# Computed electron affinity, surface energy and minimum direct gap for films with (11-20) faces

Listed below are the electron affinity, surface energy and minimum direct gap of 10 films with (11-20) faces, as calculated with PBEsol using VASP.

| crystal | crystal structure | film | electron affinity (eV) | surface energy (J/m²) | minimum direct gap (eV) |
|---|---|---|---|---|---|
| LaLuY2O6(11-20) | P3m1 | 3.7 Å | 1.708 | 1.146 | 2.97 |
| AlAgO2(11-20) | R-3m | 7.2 Å | 3.692 | 1.397 | 1.46 |
| Mg3Te2S(11-20) | P-3m1 | 10.0 Å | 4.194 | 0.602 | 0.49 |
| AlTlSeS(11-20) | R3m | 5.5 Å | 3.402 | 0.302 | 2.22 |
| LiAlO2(11-20) | R-3m | 5.6 Å | 2.462 | 2.121 | 3.48 |
| MgZn3Se2S2(11-20) | P3m1 | 5.9 Å | 3.464 | 0.421 | 2.54 |
| GaInBP3(11-20) | P3m1 | 3.7 Å | 3.906 | 0.368 | 1.62 |
| GaP(11-20) | wurtzite | 9.6 Å | 3.951 | 0.779 | 1.81 |
| GaAlP2(11-20) | R3m | 3.9 Å | 3.849 | 0.755 | 2.11 |
| CsInO2(11-20) | P6_3/mmc | 5.1 Å | 2.121 | 0.534 | 1.76 |

The largest minimum direct gap in the table is found for LiAlO2(11-20), at 3.48 eV, and the smallest for Mg3Te2S(11-20), at 0.49 eV. The electron affinities and minimum direct gaps in the table are broadly anticorrelated: crystals with a larger electron affinity mostly show a smaller minimum direct gap. This trend is not followed by MgZn3Se2S2(11-20) and CsInO2(11-20). For MgZn3Se2S2(11-20), the electron affinity is 3.464 eV and the minimum direct gap is 2.54 eV, while for CsInO2(11-20) they are 2.121 eV and 1.76 eV. Thus the electron affinity of MgZn3Se2S2(11-20) is larger, but its minimum direct gap is larger.